Calculated density and volume per atom of crystals with the rock-salt structure

Calculations with HSE06 in the unnamed code provide the density and volume per atom of the 10 crystals with the rock-salt structure gathered in the table below. Of the quantities in the table, only the mean atomic mass is not a calculated result, being given by the formula of each crystal.

```
crystal  mean atomic mass (u)  density (g/cm³)  volume per atom (Å³)
BeO                        13            3.544                  5.86
VC                         31            6.029                  8.67
NiS                        45            5.855                 12.87
GaP                        50            5.001                 16.72
TaGe                      127           11.861                 17.75
InP                        73            5.875                 20.60
CdSe                       96            6.913                 22.98
GaTe                       99            6.546                 25.03
InSe                       97            6.408                 25.11
MgTe                       76            4.840                 26.06
```

A tendency can be seen between the two properties, in that a higher density usually comes with a higher mean atomic mass. Compare VC and MgTe. Although the density of VC is higher (6.029 g/cm³ against 4.840 g/cm³), its mean atomic mass (31 u) is lower than the 76 u of MgTe. Although the atoms of MgTe are heavier, MgTe is the less dense of the two, because those atoms take up more room: the volume per atom is 26.06 Å³ for MgTe against 8.67 Å³ for VC. Since density is the mean atomic mass divided by the volume per atom, this larger volume accounts for the result entirely. The highest density in the table belongs to TaGe and the lowest to BeO, the two values being 11.861 g/cm³ and 3.544 g/cm³.